Calculations with LDA in CP2K gave the band gap and volume per atom of the 10 crystals that contain arsenic listed here.

| crystal | band gap (eV) | volume per atom (Å³) |
|---|---|---|
| Ga2In3As5 (R3m) | 0.000 | 25.470 |
| Al5InAs2N4 (Cm) | 0.000 | 14.288 |
| Ga6SbAs5 (P3m1) | 0.000 | 23.156 |
| GaInAs2 (Pmn2_1) | 0.000 | 24.814 |
| In8Sb3As4N (P3m1) | 0.000 | 28.171 |
| AlBBiAs (R3m) | 0.638 | 21.178 |
| Ga4As3P (Cm) | 0.680 | 21.544 |
| B3AsP2 (P3m1) | 1.068 | 11.940 |
| B2AsP (Pm) | 1.087 | 12.249 |
| Ca3AsF3 (Pm-3m) | 1.981 | 20.754 |

Crystals with a larger volume per atom tended to have a smaller band gap. The tendency did not hold for Ga4As3P and Al5InAs2N4. With a larger volume per atom (21.544 Å³ against 14.288 Å³), Ga4As3P nevertheless had the larger band gap of the two (0.680 eV against 0.000 eV). Averaged over the 4 crystals that contain indium, the band gap was 0.000 eV, and over the rest 0.909 eV.

These calculations gave no evidence on whether all the crystals can be made, and some are known only on paper.